## Crystals of space group P-4m2: effective electron mass and mean nearest-neighbour distance

The following data cover 6 crystals of space group P-4m2. Their effective electron mass and mean nearest-neighbour distance were calculated with PBE+D4, using CP2K 2026.2. The mean atomic mass requires no calculation, being determined by the formula.

```
crystal     mean atomic mass (u)  electron mass (mₑ)  mean nearest-neighbour distance (Å)
AlGa2InP4                     51               0.192                               2.3887
ZnHgS2                        83               0.074                               2.4023
AlGa2InAs4                    73               0.030                               2.4871
MgHgS2                        72               0.146                               2.4878
Al2SbAs                       63               0.151                               2.5331
Cd2SeS                        84               0.081                               2.5858
```

There is a general tendency for a larger effective electron mass to be accompanied by a lower mean atomic mass. One departure from the tendency involves Cd2SeS and AlGa2InAs4. Although Cd2SeS has the larger effective electron mass of the two, at 0.081 mₑ against 0.030 mₑ, its mean atomic mass of 84 u is higher than the 73 u of AlGa2InAs4. The values of effective electron mass span the interval between AlGa2InAs4, with 0.030 mₑ, and AlGa2InP4, with 0.192 mₑ.